The table collects PBE results from the unnamed code for the formation energy, net spin moment per atom and band gap of 6 crystals of space group Pmn2_1 that contain oxygen. Unlike the other columns, the mean atomic mass comes directly from the formula rather than from the calculations. PBE usually underestimates band gaps relative to measurement.

| crystal | formation energy (eV/atom) | mean atomic mass (u) | net moment per atom (μB) | band gap (eV) |
|---|---|---|---|---|
| TiVO4 | -2.66 | 27.1 | 0.167 | 0.00 |
| VMnO4 | -1.98 | 28.3 | 0.667 | 0.00 |
| MgCoO2 | -1.61 | 28.8 | 0.750 | 0.38 |
| MgCuO2 | -1.46 | 30.0 | 0.218 | 0.00 |
| GaCoAgO3 | -0.85 | 47.4 | 0.515 | 0.00 |
| SrRu2PbO6 | -1.36 | 59.3 | 0.356 | 0.00 |

In most cases, the crystal with the higher formation energy also has the higher mean atomic mass. Compared with SrRu2PbO6, GaCoAgO3 has a higher formation energy (-0.85 eV/atom against -1.36 eV/atom) but a lower mean atomic mass (47.4 u against 59.3 u), contrary to the trend. The formation energy ranges from -2.66 eV/atom for TiVO4 to -0.85 eV/atom for GaCoAgO3.